This table covers 8 aluminium vacancies. It shows the defect formation energy, maximum shift of a host atom and outward shift of the neighbours of each. The values were computed with r2SCAN, using VASP.

```json
[
  {"crystal": "TiAl3", "crystal structure": "Cmmm", "defect": "Al vacancy (next to 10 Al and 2 Ti), cell of 35 atoms", "defect formation energy (eV)": 0.29, "max. shift of a host atom (Å)": 0.15, "mean outward shift of neighbours (Å)": -0.031},
  {"crystal": "TiAl2", "crystal structure": "I4_1/amd", "defect": "Al vacancy (next to 8 Al and 4 Ti), cell of 23 atoms", "defect formation energy (eV)": 1.39, "max. shift of a host atom (Å)": 0.07, "mean outward shift of neighbours (Å)": -0.005},
  {"crystal": "NbAl10Mo", "crystal structure": "P312", "defect": "Al vacancy (site 3 of 5), cell of 35 atoms", "defect formation energy (eV)": 2.04, "max. shift of a host atom (Å)": 0.15, "mean outward shift of neighbours (Å)": -0.017},
  {"crystal": "Al2Ru", "crystal structure": "Fddd", "defect": "Al vacancy, cell of 23 atoms", "defect formation energy (eV)": 3.59, "max. shift of a host atom (Å)": 0.23, "mean outward shift of neighbours (Å)": -0.068},
  {"crystal": "Al3In2P5", "crystal structure": "R3m", "defect": "Al vacancy (site 1 of 3), cell of 29 atoms", "defect formation energy (eV)": 4.41, "max. shift of a host atom (Å)": 2.21, "mean outward shift of neighbours (Å)": -0.636},
  {"crystal": "AlIn2AsP2", "crystal structure": "Imm2", "defect": "Al vacancy, cell of 29 atoms", "defect formation energy (eV)": 5.10, "max. shift of a host atom (Å)": 0.19, "mean outward shift of neighbours (Å)": -0.156},
  {"crystal": "Al5InP6", "crystal structure": "C222", "defect": "Al vacancy (site 3 of 3), cell of 23 atoms", "defect formation energy (eV)": 5.41, "max. shift of a host atom (Å)": 0.07, "mean outward shift of neighbours (Å)": 0.006},
  {"crystal": "Y2ScAlN4", "crystal structure": "R3m", "defect": "Al vacancy, cell of 31 atoms", "defect formation energy (eV)": 7.70, "max. shift of a host atom (Å)": 0.16, "mean outward shift of neighbours (Å)": 0.138}
]
```

Crystals with a larger outward shift of the neighbours mostly have a smaller maximum shift of a host atom. This is a tendency, not a strict rule. The Al vacancy in Y2ScAlN4 and the Al vacancy in TiAl2 go against this tendency. The Al vacancy in Y2ScAlN4 has the larger outward shift of the neighbours, 0.138 Å against -0.005 Å. Yet its maximum shift of a host atom is larger, 0.16 Å against 0.07 Å. Split the table by whether the crystals contain indium. The 3 that do have a mean outward shift of the neighbours of -0.262 Å. The rest have 0.003 Å. The Al vacancy in Y2ScAlN4 has the largest outward shift of the neighbours in the table, at 0.138 Å. The Al vacancy in Al3In2P5 has the smallest, at -0.636 Å.